This section looks at 7 crystals that contain indium. For each of them, the effective electron mass and formation energy were calculated with r2SCAN, using VASP.

| crystal | electron mass (mₑ) | formation energy (eV/atom) |
|---|---|---|
| InBO3 (R-3c) | 0.44 | -2.31 |
| Y3Sc2InN6 (Cm) | 0.29 | -1.70 |
| La2Sc8AlInN12 (C2/m) | 0.41 | -1.70 |
| YSc7In4N12 (I4mm) | 0.30 | -1.39 |
| Sc2GaInN4 (Pm) | 0.21 | -1.12 |
| NaIn3P2Te2 (P-4m2) | 0.12 | -0.53 |
| Al3In2Sb5 (Imm2) | 0.07 | -0.24 |

Looking at the effective electron mass, the two ends of the range are InBO3 with 0.44 mₑ and Al3In2Sb5 with 0.07 mₑ. As a rough trend, the formation energy is lower for crystals whose effective electron mass is larger. YSc7In4N12 departs from this tendency: its effective electron mass is larger than that of Y3Sc2InN6 (0.30 mₑ against 0.29 mₑ), yet its formation energy is higher (-1.39 eV/atom against -1.70 eV/atom).

Whether all of these crystals can be made is not something these calculations can show. Some of them exist only on paper.